Here we have 14 crystals of space group P6_3/mmc that contain carbon, and for each one the table lists the formation energy, density and lattice parameter a, which we calculated with SevenNet-l3i5 in SevenNet 0.13.0.

```
crystal   formation energy (eV/atom)  density (g/cm³)   a (Å)
NaBC                          -0.061            2.632  2.8176
Cr2GaC                        -0.211            6.918  2.8667
Cr2GeC                        -0.164            6.957  2.9345
V2GaC                         -0.546            6.351  2.9350
V2InC                         -0.390            7.047  3.0259
V2SnC                         -0.377            7.030  3.1192
Nb2GaC                        -0.547            7.527  3.1649
Ta3Al3C5                      -0.360            9.141  3.2839
Nb2Al3C4                      -0.322            5.095  3.3016
Ta2Al3C4                      -0.314            7.986  3.3024
Nb2PC                         -0.798            6.876  3.3110
Hf2Al3C4                      -0.565            7.555  3.3359
Zr2Al3C4                      -0.523            4.728  3.3635
Zr2InC                        -0.734            6.879  3.3727
```

A crystal with a higher formation energy here usually has a smaller lattice parameter a, though it isn't a strict rule. Not every crystal fits, though. Ta2Al3C4 has a formation energy of -0.314 eV/atom against -0.546 eV/atom for V2GaC, but its lattice parameter a, at 3.3024 Å, is larger than the 2.9350 Å of V2GaC. For the lattice parameter a, the 5 crystals that contain aluminium give a mean of 3.3175 Å, and all the others a mean of 3.0608 Å.